Calculated band gap, density and volume per atom of crystals that contain oxygen

Below are 10 crystals that contain oxygen. Their band gap, density and volume per atom were calculated with PBEsol. The program was Quantum ESPRESSO. The mean atomic mass was not calculated. It is taken from the formula.

\begin{tabular}{lrrrr}
\hline
crystal & mean atomic mass (u) & band gap (eV) & density (g/cm³) & volume per atom (Å³) \\
\hline
Li4I2O (I4/mmm) & 42.51 & 4.19 & 3.946 & 17.891 \\
Ba2FePbO6 (Fm-3m) & 63.37 & 0.00 & 7.660 & 13.738 \\
BaCaZrHfO6 (I-4) & 54.31 & 3.93 & 6.605 & 13.653 \\
Sr3Pt2O7 (C2/m) & 63.75 & 0.00 & 7.928 & 13.354 \\
V2ZnCdO7 (C2) & 35.61 & 2.36 & 4.578 & 12.914 \\
ScVO4 (Cmcm) & 26.65 & 3.01 & 3.431 & 12.899 \\
Sr2TiNbO6 (P4/mmm) & 41.20 & 0.00 & 5.506 & 12.425 \\
ScAlO3 (C2/m) & 23.99 & 4.20 & 3.559 & 11.193 \\
HfWSi4Sn2O16 (P-4m2) & 40.34 & 0.00 & 6.229 & 10.753 \\
NaHO (Pbcm) & 13.33 & 3.36 & 2.305 & 9.604 \\
\hline
\end{tabular}

Sr3Pt2O7 has the highest density, with 7.928 g/cm³. NaHO has the lowest, with 2.305 g/cm³. Crystals with a higher mean atomic mass mostly have a higher density as well. Not every pair follows the trend. For Li4I2O, the mean atomic mass is 42.51 u and the density is 3.946 g/cm³. For HfWSi4Sn2O16, they are 40.34 u and 6.229 g/cm³. So Li4I2O has the higher mean atomic mass but the lower density. Why is Li4I2O less dense than HfWSi4Sn2O16, although its atoms are heavier? Density equals mean atomic mass divided by volume per atom. The volume per atom of Li4I2O is 17.891 Å³, against 10.753 Å³ for HfWSi4Sn2O16. That difference accounts for the lower density.